### Computed change in volume per atom and distance to the site's neighbours of point defects in crystals that contain arsenic

Listed here are 13 point defects in crystals that contain arsenic, each with its change in volume per atom and distance to the site's neighbours as calculated in VASP at the PBEsol level.

```
crystal      crystal structure                                              defect  change in volume (%)  mean distance to neighbours (Å)
Sr2Sc2As2C               P-6m2                          Ag-doped, cell of 28 atoms                 -3.73                           2.8105
TaAs2                     C2/m                                            12.5% Ge                 -0.13                           2.6858
Ga2SbAs                  P-4m2     25% Sn, +2.4% biaxial strain in the (001) plane                  0.12                           2.6017
Ga3SbAs2                  P3m1                          Se-doped, cell of 24 atoms                  1.61                           2.5927
Ga2In4As3P3               P3m1                                            16.7% Se                  2.29                           2.5804
Ga2AsN                     R3m                                            14.3% Te                  2.92                           2.5726
AlInAs2                     Cm                          Mg-doped, cell of 24 atoms                 -0.63                           2.5635
Ga4As3P                    R3m                          Sn-doped, cell of 32 atoms                  1.56                           2.5547
Ga2AsP                      Cm  25% Se, −0.75% biaxial strain in the (11-20) plane                  1.30                           2.5239
AlGa2As2N                I-4m2                          Pb-doped, cell of 30 atoms                  2.76                           2.5076
Al4BSbAs4                   Cm                          Be-doped, cell of 30 atoms                 -2.37                           2.3703
Nb2AsC                P6_3/mmc                           O-doped, cell of 32 atoms                  0.07                           2.2504
BaFe2As2                I4/mmm                           P-doped, cell of 25 atoms                 -0.81                           2.1750
```

The largest distance to the site's neighbours in the table belongs to Ag-doped Sr2Sc2As2C (2.8105 Å), and the smallest to P-doped BaFe2As2 (2.1750 Å). Knowing the distance to the site's neighbours of a crystal here does not tell you much about its change in volume per atom, since the two are not related in any obvious way. Although the distance to the site's neighbours of Ga2AsN with 14.3% Te (2.5726 Å) is almost equal to that of Mg-doped AlInAs2 (2.5635 Å), the two crystals differ markedly in change in volume per atom: 2.92 % against -0.63 %.